Band gap, ionisation energy and electron affinity of films that contain oxygen

Using VASP with r2SCAN, we computed the band gap, ionisation energy and electron affinity of 12 films that contain oxygen. The results are listed in the table. The crystal structures used here had been relaxed beforehand with LDA.

```
crystal       crystal structure                     film  band gap (eV)  ionisation energy (eV)  electron affinity (eV)
Ba2SnO4(001)                  –  13 Å, Ba at the surface          3.163                    3.88                    0.72
CsKO(110)          half-Heusler                   11.7 Å          1.408                    2.18                    0.77
CaO(110)              rock salt                   13.3 Å          2.687                    3.74                    1.05
LaTaO4(001)              P2_1/c                    7.6 Å          4.535                    5.87                    1.33
Gd2O3(0001)               P-3m1                   17.3 Å          4.300                    6.06                    1.76
HfO2(001)                rutile                    6.4 Å          4.902                    6.74                    1.83
MgZnO2(110)              P4/mmm                   12.6 Å          2.010                    4.50                    2.49
SiO2(001)              P4_32_12                   15.5 Å          4.467                    8.21                    3.75
TiSnO4(100)               I-4m2                    5.7 Å          2.544                    6.59                    4.04
NbBO4(110)             I4_1/amd                    8.7 Å          3.206                    8.21                    5.00
CdO(110)            zinc blende                   14.2 Å          0.492                    5.86                    5.37
GeO2(0001)               P3_121                    5.6 Å          2.481                    8.26                    5.78
```

Crystals with a higher ionisation energy tended to have a larger electron affinity as well. This did not hold for HfO2(001) and CdO(110). The ionisation energy of HfO2(001) was higher, 6.74 eV against 5.86 eV, yet its electron affinity was smaller, 1.83 eV against 5.37 eV. For LaTaO4(001) and CdO(110), the ionisation energy was nearly equal, 5.87 eV against 5.86 eV, yet the electron affinity differed clearly, 1.33 eV against 5.37 eV.